This table collects 10 crystals of three elements together with their maximum atomic spin moments. The values come from calculations with r2SCAN, run in GPAW. The mean atomic mass in the table is not a result of the calculations. It follows directly from the chemical formula.

```
crystal	max. spin moment of an atom (μB)	mean atomic mass (u)
TiIrO3 (R3c)	0.6	57.6
Co6NiIr (P-6m2)	2.0	75.6
ZrVF6 (Fm-3m)	2.6	32.0
CsMnBi (P4/nmm)	4.2	132.3
CuRh2O4 (spinel)	0.4	47.6
Mn3GaCo4 (I4_1/amd)	2.9	58.8
Ti2MnO4 (spinel)	4.2	30.7
Sr2MnO4 (I4/mmm)	2.7	42.0
VWO4 (Pnc2)	2.0	49.8
SrMnO3 (P6_3/mmc)	2.8	38.1
```

For this set of crystals, there is no clear link between the mean atomic mass and the maximum atomic spin moment. Averaged over the 5 crystals that contain manganese, the maximum atomic spin moment is 3.4 μB. Over all the others, it is 1.5 μB.